## Calculated Young's modulus, elastic constant C44, elastic constant C11 and Debye temperature for crystals that contain phosphorus

The table lists the Young's modulus, elastic constant C44, elastic constant C11 and Debye temperature of 8 crystals that contain phosphorus, calculated with PET-OMat-S in UPET.

```
crystal,structure,Young's modulus (GPa),C44 (GPa),C11 (GPa),elastic Debye temperature (K)
ScAlP2,P3m1,41.9,9,92,296
HgP2,P4_32_12,71.9,31,79,248
Al2InP3,P3m1,102.1,36,133,415
GaIn2P3,I-4m2,89.7,47,116,323
Ga5BP6,P3m1,129.0,47,153,449
LuFe4P12,Im-3,278.1,114,313,633
Li2TaPO6,R3,317.9,160,326,749
BP,zinc blende,337.1,169,317,1021
```

ScAlP2 shows the lowest elastic constant C44, 9 GPa, and BP the highest, 169 GPa. The table shows a tendency for the elastic constant C44 to increase with the Young's modulus. Al2InP3 and GaIn2P3 go against this tendency: Al2InP3 has the higher Young's modulus (102.1 GPa against 89.7 GPa), yet its elastic constant C44 is lower (36 GPa against 47 GPa).